Calculations with PBE in Quantum ESPRESSO have given us the density of states near the Fermi level and work function of 6 films with (100) faces, which are set out in the table below.

| crystal | crystal structure | film | DOS within 0.2 eV of the Fermi level (states/eV per atom) | work function (eV) |
|---|---|---|---|---|
| NiIrGe2(100) | Pmn2_1 | 3.6 Å | 0.7 | 4.65 |
| Ni3Pt2(100) | C2/m | 11.2 Å | 1.6 | 5.25 |
| Hf4InAg(100) | C2/m | 11.6 Å | 1.3 | 3.91 |
| Co2NiSi6(100) | I4/mmm | 7.6 Å | 0.5 | 4.98 |
| Au3Pd(100) | C2/m | 14.1 Å | 0.4 | 5.21 |
| LiNi2AgP2(100) | – | 8 Å, Ag at the surface | 0.7 | 4.93 |

We see no clear relation between the work function and the density of states near the Fermi level in this table. The density of states near the Fermi level of Ni3Pt2(100) and of Au3Pd(100) differs clearly (1.6 states/eV per atom and 0.4 states/eV per atom) even though their work function is nearly identical (5.25 eV and 5.21 eV).